## Computed band gaps of crystals of three elements

For 6 crystals of three elements we computed the band gaps at the LDA level in FLEUR. The results are given in the following table. Before these calculations, all structures were relaxed with HSE06. The mean atomic mass in the table comes straight from the formula, not from the calculations.

| crystal | structure | mean atomic mass (u) | band gap (eV) |
|---|---|---|---|
| AlAgO2 | R-3m | 41.71 | 1.48 |
| MgWN2 | P6_3/mmc | 59.04 | 1.03 |
| TiSiO4 | I-4m2 | 23.32 | 2.14 |
| SrTiO3 | cubic perovskite | 36.70 | 1.79 |
| MgCdS2 | P-4m2 | 50.21 | 1.84 |
| B2SbAs | Cm | 54.58 | 0.61 |

- Broadly speaking, the crystals whose mean atomic mass is higher are the ones whose band gap is smaller.
- The trend does not hold for MgWN2 and B2SbAs. The mean atomic mass is 59.04 u for MgWN2 and 54.58 u for B2SbAs, while the band gap is 1.03 eV for MgWN2, which is larger than the 0.61 eV of B2SbAs.
- Among the 3 crystals that contain oxygen, the mean band gap comes to 1.80 eV. The other crystals reach a mean of 1.16 eV.
- Looking at the band gap, TiSiO4 comes out on top with 2.14 eV, and B2SbAs comes last with 0.61 eV.